### Table of band gap on the k-point mesh and net spin moment per atom for crystals of space group C2/m that contain oxygen

Below are 10 crystals of space group C2/m that contain oxygen. Their band gap on the k-point mesh and net spin moment per atom come from calculations with r2SCAN in VASP. Before these calculations, the structures had been relaxed with a different method, PBE+U. Gaps under 0.1 eV are given as zero. The mean atomic mass is not a calculated result. It follows from the formula.

```
crystal      gap on the k-point mesh (eV)  mean atomic mass (u)  net moment per atom (μB)
Ca2FeP2O8                             1.7                 25.07                       0.0
CsVAs2O8                              1.2                 38.47                       0.0
Y4MnO7                                1.1                 43.55                       0.0
K2Ni3PdO6                             1.0                 38.06                       0.0
Cs2Cr2Sb2O7                           0.9                 55.79                       0.0
Li3Cr2SbO6                            0.8                 28.55                       0.0
RbNa7Fe2O6                            0.5                 28.38                       0.5
V4Mn3AgO12                            0.0                 33.42                       0.9
FeCo3Ge2O8                            0.0                 36.14                       0.1
Na2Cr3FeO8                            0.0                 27.56                       0.9
```

In most cases, a larger band gap on the k-point mesh goes with a smaller net spin moment per atom. There may be exceptions. The trend does not hold for RbNa7Fe2O6 and FeCo3Ge2O8. RbNa7Fe2O6 has a band gap on the k-point mesh of 0.5 eV and FeCo3Ge2O8 one of 0.0 eV. Still, the net spin moment per atom of RbNa7Fe2O6 is larger: 0.5 μB against 0.1 μB.